This brief covers 12 crystals that contain aluminium. Their formation energy, phonon-limited resistivity at 300 K, maximum zone-centre phonon frequency without LO shift and minimum optical phonon frequency, as listed in the table, were calculated with PBEsol in the unnamed code.

```
crystal              formation energy (eV/atom)  resistivity from phonons at 300 K (μΩ cm)  max. phonon at Γ, no LO shift (cm⁻¹)  min. optical phonon at Γ (cm⁻¹)
Ti2AlCu (P4mm)                            -0.24                                      58.49                                295.58                            156.1
Al5Ru (I4/mcm)                            -0.31                                      42.02                                449.89                            134.5
LiAl (Fd-3m)                              -0.17                                      35.26                                368.61                            272.0
NbAl2W5 (P-4m2)                           -0.12                                      24.00                                347.76                            123.0
Ti2NbAl5 (P4/mmm)                         -0.39                                      21.41                                338.17                            132.0
Nb2Al3Ni (P6_3/mmc)                       -0.52                                      19.17                                533.81                            134.0
TaAl2Rh (P4/mmm)                          -0.46                                      17.79                                361.71                            102.1
YAl2Si2 (P-3m1)                           -0.41                                      14.37                                381.48                            151.4
Al3NiPtIr (P4mm)                          -0.84                                      13.97                                402.90                             73.9
NbAl5Rh4 (P4/mmm)                         -0.93                                      12.21                                405.37                             78.0
Al2CuAg (Pmm2)                            -0.08                                       8.79                                331.70                             92.8
Al4Ni3Cu (Cmmm)                           -0.57                                       6.48                                371.02                            129.3
```

The phonon-limited resistivity at 300 K ranges from 6.48 μΩ cm for Al4Ni3Cu to 58.49 μΩ cm for Ti2AlCu. The table shows a tendency for minimum optical phonon frequency and phonon-limited resistivity at 300 K to increase together: where the minimum optical phonon frequency is higher, the phonon-limited resistivity at 300 K is mostly higher. The tendency does not hold for YAl2Si2 and NbAl2W5. Although YAl2Si2 has a higher minimum optical phonon frequency (151.4 cm⁻¹, against 123.0 cm⁻¹ for NbAl2W5), its phonon-limited resistivity at 300 K of 14.37 μΩ cm is lower than the 24.00 μΩ cm of NbAl2W5. With minimum optical phonon frequency values of 134.5 cm⁻¹ and 134.0 cm⁻¹, Al5Ru and Nb2Al3Ni are close in this respect. Their phonon-limited resistivity at 300 K, however, is 42.02 μΩ cm and 19.17 μΩ cm respectively.